The table below lists the formation energy and mean nearest-neighbour distance of 14 crystals of four elements. I calculate all values with MACE-MPA-0 in MACE 0.3.16.

```json
[
  {"crystal": "Hf4Mo2BN", "structure": "P-3m1", "formation energy (eV/atom)": -0.378, "mean nearest-neighbour distance (Å)": 2.4470},
  {"crystal": "ScTiIr6B", "structure": "F-43m", "formation energy (eV/atom)": -0.724, "mean nearest-neighbour distance (Å)": 2.2387},
  {"crystal": "Cd8TeSe3S4", "structure": "P3m1", "formation energy (eV/atom)": -0.604, "mean nearest-neighbour distance (Å)": 2.6285},
  {"crystal": "ZrHfNb2O8", "structure": "P2/m", "formation energy (eV/atom)": -2.988, "mean nearest-neighbour distance (Å)": 2.1857},
  {"crystal": "YSc3In2N6", "structure": "C2/m", "formation energy (eV/atom)": -1.131, "mean nearest-neighbour distance (Å)": 2.2891},
  {"crystal": "MgScPtSi", "structure": "P6_3mc", "formation energy (eV/atom)": -0.763, "mean nearest-neighbour distance (Å)": 2.6595},
  {"crystal": "NaTi2BiO6", "structure": "P4mm", "formation energy (eV/atom)": -2.582, "mean nearest-neighbour distance (Å)": 1.9642},
  {"crystal": "Al2GaInN4", "structure": "Cm", "formation energy (eV/atom)": -0.790, "mean nearest-neighbour distance (Å)": 1.9384},
  {"crystal": "NaLi4Ag3S4", "structure": "P-43m", "formation energy (eV/atom)": -0.795, "mean nearest-neighbour distance (Å)": 2.6243},
  {"crystal": "Mg2Hg2TeSe3", "structure": "Pm", "formation energy (eV/atom)": -0.685, "mean nearest-neighbour distance (Å)": 2.6766},
  {"crystal": "Al3CoNiPt", "structure": "C2/m", "formation energy (eV/atom)": -0.715, "mean nearest-neighbour distance (Å)": 2.4951},
  {"crystal": "ScGa11Ge6O30", "structure": "P1", "formation energy (eV/atom)": -1.990, "mean nearest-neighbour distance (Å)": 1.8416},
  {"crystal": "HfTiSn2O6", "structure": "Fm-3m", "formation energy (eV/atom)": -2.459, "mean nearest-neighbour distance (Å)": 2.1570},
  {"crystal": "CdSi2SnO6", "structure": "C2/c", "formation energy (eV/atom)": -2.271, "mean nearest-neighbour distance (Å)": 1.7704}
]
```

Crystals with a larger mean nearest-neighbour distance mostly have a higher formation energy as well, though not without exception. Compare ZrHfNb2O8 with ScGa11Ge6O30. The mean nearest-neighbour distance is 2.1857 Å for ZrHfNb2O8 and 1.8416 Å for ScGa11Ge6O30. The formation energy is -2.988 eV/atom and -1.990 eV/atom. So ZrHfNb2O8 has the larger mean nearest-neighbour distance and yet the lower formation energy. The formation energy is highest for Hf4Mo2BN, at -0.378 eV/atom, and lowest for ZrHfNb2O8, at -2.988 eV/atom.